The values below are calculated with PET-OMat-S in UPET and cover the formation energy and Debye temperature of 10 crystals that contain tellurium. Only the mean atomic mass derives from the formula itself, not from the calculations.

```
crystal     structure  formation energy (eV/atom)  elastic Debye temperature (K)  mean atomic mass (u)
Zn3Cd3TeS5       P3m1                      −0.625                            230                 68.44
MgCd5Te5Se         Cm                      −0.561                            164                108.61
Cd3Te2Se         Imm2                      −0.509                            165                111.90
Cd5Te3SeS          Pm                      −0.503                            169                105.59
Al4TeS3         Pm-3m                      −0.340                            347                 41.46
NbTe4          P4/mcc                      −0.331                            146                120.66
PdPtTe2S2        P2/m                      −0.320                            206                103.47
Ag2SnTe3       Cmc2_1                      −0.151                            141                119.54
Fe2TeSe         P-6m2                       0.050                            192                 79.57
In2TeN           R-3m                       0.261                            199                 92.81
```

- The Debye temperature mostly decreases as the mean atomic mass increases: a higher mean atomic mass usually comes with a lower Debye temperature.
- The tendency does not hold for PdPtTe2S2 and Fe2TeSe. With a mean atomic mass of 103.47 u, PdPtTe2S2 exceeds Fe2TeSe (79.57 u) in this respect, but its Debye temperature of 206 K is higher than that of Fe2TeSe, which is 192 K.
- With 347 K, Al4TeS3 tops the table in Debye temperature, and Ag2SnTe3 comes last with 141 K.
- Averaged over the 4 crystals that contain sulfur, the Debye temperature is 238 K, compared with 168 K for the rest.